The following values of substitution energy, density of states near the Fermi level, change in volume per atom and distance to the site's neighbours were obtained by calculation for 8 aluminium-doped crystals. All calculations used PBEsol as implemented in the unnamed code.

| crystal | crystal structure | defect | substitution energy (eV) | DOS within 0.4 eV of the Fermi level (states/eV per atom) | change in volume (%) | mean distance to neighbours (Å) |
|---|---|---|---|---|---|---|
| Rh | fcc | Al-doped, cell of 27 atoms | -1.8 | 1.32 | -0.004 | 2.66 |
| KNi2Se2 | I4/mmm | Al-doped, cell of 25 atoms | -0.9 | 0.94 | 1.834 | 2.45 |
| TiNiSi | Pnma | Al-doped, cell of 24 atoms | 1.6 | 0.59 | 1.063 | 2.51 |
| MgGa3Ni4 | R-3m | Al-doped, cell of 32 atoms | -0.5 | 0.48 | -0.122 | 2.46 |
| Mg2Ga3Ru | R-3m | Al-doped, cell of 24 atoms | 0.0 | 0.40 | 0.057 | 2.81 |
| GaInSb2 | Cm | Al-doped, cell of 32 atoms | 0.1 | 0.39 | -0.025 | 2.91 |
| NbN | NiAs type | Al-doped, cell of 36 atoms | 1.9 | 0.25 | -0.663 | 2.15 |
| Ge3Sn2 | Cm | Al-doped, cell of 30 atoms | 0.3 | 0.13 | 0.095 | 2.56 |

The density of states near the Fermi level ranges from 0.13 states/eV per atom for Al-doped Ge3Sn2 to 1.32 states/eV per atom for Al-doped Rh. The data indicate that a lower density of states near the Fermi level is usually found alongside a higher substitution energy. One departure from this concerns Al-doped TiNiSi and Al-doped Mg2Ga3Ru. Although the substitution energy of Al-doped TiNiSi is higher, at 1.6 eV against 0.0 eV, its density of states near the Fermi level is higher, at 0.59 states/eV per atom against 0.40 states/eV per atom. Energies are stated for neutral defects, where atoms are exchanged with the pure elements.